Computed surface energy and mean nearest-neighbour distance of films with (100) faces

This table gives the surface energy and mean nearest-neighbour distance of 8 films with (100) faces. Every value was computed with PET-OMAD-S using UPET 0.3.1.

<table>
<tr><th>crystal</th><th>crystal structure</th><th>film</th><th>surface energy (J/m²)</th><th>mean nearest-neighbour distance (Å)</th></tr>
<tr><td>WGeSn(100)</td><td>C2/m</td><td>13.0 Å</td><td>1.133</td><td>2.724</td></tr>
<tr><td>IrSi(100)</td><td>Pnma</td><td>5.5 Å</td><td>2.695</td><td>2.359</td></tr>
<tr><td>Pb5SeS4(100)</td><td>I4/mmm</td><td>6.3 Å</td><td>0.643</td><td>2.787</td></tr>
<tr><td>TiAl4Cu(100)</td><td>P4/nmm</td><td>4.0 Å</td><td>1.207</td><td>2.516</td></tr>
<tr><td>YAlGe(100)</td><td>Cmcm</td><td>8.1 Å</td><td>1.270</td><td>2.744</td></tr>
<tr><td>Pd2Pt3(100)</td><td>C2/m</td><td>4.0 Å</td><td>1.782</td><td>2.659</td></tr>
<tr><td>GePb2(100)</td><td>I-4m2</td><td>7.0 Å</td><td>0.431</td><td>2.788</td></tr>
<tr><td>Pd2SiGe(100)</td><td>Pmn2_1</td><td>8.7 Å</td><td>1.388</td><td>2.423</td></tr>
</table>

In general, a higher surface energy goes with a smaller mean nearest-neighbour distance in this table. YAlGe(100) and WGeSn(100) run against this tendency: YAlGe(100) has the higher surface energy of the two (1.270 J/m² against 1.133 J/m²), yet its mean nearest-neighbour distance is larger (2.744 Å against 2.724 Å). At 2.788 Å, the mean nearest-neighbour distance of GePb2(100) is the largest listed. IrSi(100) sits at the other end with 2.359 Å.